# Volume per atom and density of crystals of the CsCl type that contain carbon: calculated values

Scope: 8 crystals of the CsCl type that contain carbon. Quantities: volume per atom and density. Method: PBE, run in VASP. The column for mean atomic mass follows directly from each formula and involves no calculation of the crystal.

\begin{tabular}{lrrr}
\hline
crystal & volume per atom (Å³) & density (g/cm³) & mean atomic mass (u) \\
\hline
ZrC & 12.5 & 6.9 & 51.6 \\
AlC & 9.8 & 3.3 & 19.5 \\
ZnC & 10.5 & 6.1 & 38.7 \\
BC & 6.4 & 3.0 & 11.4 \\
CaC & 15.2 & 2.8 & 26.0 \\
BiC & 17.3 & 10.6 & 110.5 \\
CeC & 14.9 & 8.4 & 76.1 \\
PtC & 11.1 & 15.5 & 103.5 \\
\hline
\end{tabular}

As a rule, the mean atomic mass is higher for the crystals whose volume per atom is larger. The tendency does not hold for CaC and PtC. Although CaC has the larger volume per atom, 15.2 Å³ against 11.1 Å³, its mean atomic mass of 26.0 u is lower than the 103.5 u of PtC. The extremes of volume per atom are 17.3 Å³ for BiC and 6.4 Å³ for BC.